Lattice parameter a and Debye temperature of crystals of the CsCl type

We ran r2SCAN calculations in VASP 6.6.1 for 10 crystals of the CsCl type. The table shows the resulting lattice parameter a and Debye temperature.

```
crystal  a (Å)  elastic Debye temperature (K)
CsI      4.614                         117.82
BaHg     4.156                         138.09
CaHg     3.762                         197.06
PdSi     3.037                         249.73
HfRu     3.226                         366.01
ScRh     3.215                         368.04
ZrRu     3.261                         399.11
FeRh     2.992                         409.88
TiRu     3.070                         507.51
BeNi     2.589                         648.65
```

Crystals with a larger lattice parameter a mostly have a lower Debye temperature. ZrRu and PdSi break the trend. With 3.261 Å, the lattice parameter a of ZrRu is larger than the 3.037 Å of PdSi. The Debye temperature of ZrRu is higher, though: 399.11 K against 249.73 K. Replacing one element by the next in its group lowers the Debye temperature each time (TiRu 507.51 K, ZrRu 399.11 K, HfRu 366.01 K). Of all crystals here, BeNi has the highest Debye temperature (648.65 K) and CsI the lowest Debye temperature (117.82 K). PdSi and TiRu have nearly the same lattice parameter a (3.037 Å and 3.070 Å). Their Debye temperature differs clearly: 249.73 K against 507.51 K.